The following values of minimum direct gaps for 8 crystals that contain copper are calculated, not measured. The calculations used r2SCAN as implemented in GPAW. Structural relaxation was carried out separately, with PBE, before these values were calculated. The mean atomic mass column is derived from the formula, not from the calculations.

| crystal | minimum direct gap (eV) | mean atomic mass (u) |
|---|---|---|
| CuBiS2 (I-42d) | 0.6 | 84.16 |
| TaNbCu2O6 (R3) | 0.7 | 49.69 |
| GaCuAsF (I2_12_12_1) | 1.1 | 56.80 |
| AlCuTe2 (I-42d) | 1.5 | 86.43 |
| LiCuIBr (R3m) | 1.6 | 69.32 |
| LiCuBrCl (R3m) | 1.8 | 46.46 |
| LiCuCl2 (P3m1) | 1.8 | 35.35 |
| LiCuHBr (R3m) | 2.8 | 37.85 |

Of the crystals listed, LiCuHBr has the largest minimum direct gap (2.8 eV) and CuBiS2 the smallest (0.6 eV). On the whole, the mean atomic mass tends to be lower where the minimum direct gap is larger. The tendency does not hold for AlCuTe2 and TaNbCu2O6. Although AlCuTe2 has a larger minimum direct gap (1.5 eV, against 0.7 eV for TaNbCu2O6), its mean atomic mass of 86.43 u is higher than the 49.69 u of TaNbCu2O6. Averaged over the 4 crystals that contain lithium, the minimum direct gap is 2.0 eV, compared with 1.0 eV for the others. It should be borne in mind that such calculations do not establish whether all of these crystals can be made. Some are only on paper.